Calculations with LDA in VASP 6.6.1 give the volume per atom, Fermi velocity and density of states near the Fermi level shown here. The set holds 11 crystals that contain silver. Mean atomic mass needs no calculation. The formula alone gives it.

| crystal | structure | mean atomic mass (u) | volume per atom (Å³) | mean Fermi velocity (×10⁵ m/s) | DOS within 0.2 eV of the Fermi level (states/eV per atom) |
|---|---|---|---|---|---|
| Li2AgSb | Heusler | 60.88 | 16.1 | 6.795 | 0.286 |
| AlAg | WC type | 67.43 | 15.8 | 9.869 | 0.236 |
| Ag2O | CdI2 type | 77.25 | 13.2 | 4.068 | 0.607 |
| Cu2AgSn | F-43m | 88.42 | 15.0 | 12.203 | 0.217 |
| AgMo | WC type | 101.91 | 15.5 | 5.993 | 0.730 |
| CoAgSb2 | P-3m1 | 102.58 | 19.0 | 4.735 | 0.644 |
| AgRu | NiAs type | 104.47 | 14.5 | 3.216 | 1.401 |
| CdAg | CsCl type | 110.14 | 17.5 | 14.773 | 0.243 |
| Ag3Au | Pmm2 | 130.15 | 16.2 | 11.449 | 0.248 |
| Ag2AuSn | Heusler | 132.85 | 17.9 | 11.152 | 0.269 |
| AgW2 | Fmmm | 158.52 | 15.6 | 5.379 | 0.670 |

At the top of the range is AgRu, with the highest density of states near the Fermi level: 1.401 states/eV per atom. At the bottom is Cu2AgSn, with 0.217 states/eV per atom. As a rule, a higher Fermi velocity goes with a lower density of states near the Fermi level. Some crystals may not follow it. One exception is AgMo compared with Ag2O. The Fermi velocity of AgMo is higher (5.993 ×10⁵ m/s against 4.068 ×10⁵ m/s). Its density of states near the Fermi level, 0.730 states/eV per atom, is still higher than the 0.607 states/eV per atom of Ag2O.

Usually, LDA gives slightly smaller volumes than measured. As a result, densities are slightly too high.